For 9 crystals of space group P-3m1, the table gives the net spin moments per atom as calculated in VASP 6.6.1 at the HSEsol level. Structure relaxation was done separately, with PBEsol, before these runs. No calculation is needed for the mean atomic mass, since the formula determines it.

| crystal | mean atomic mass (u) | net moment per atom (μB) |
|---|---|---|
| CrPtTe2 | 126 | 0.9 |
| MnCrTe2 | 91 | 2.1 |
| Pr2TeO2 | 88 | 0.8 |
| Pr2SeO2 | 79 | 0.8 |
| Gd2O3 | 72 | 2.8 |
| Pr2SO2 | 69 | 0.8 |
| NbCrRu4N6 | 53 | 0.1 |
| NaCrS2 | 35 | 0.8 |
| NbCrSi4N6 | 28 | 0.4 |

Gd2O3 has the largest net spin moment per atom in the table, 2.8 μB, and NbCrRu4N6 has the smallest net spin moment per atom, 0.1 μB. Crystals with a higher mean atomic mass mostly have a larger net spin moment per atom as well. The tendency does not hold for CrPtTe2 and Gd2O3. Although CrPtTe2 has a higher mean atomic mass (126 u against 72 u), its net spin moment per atom of 0.9 μB is smaller than the 2.8 μB of Gd2O3.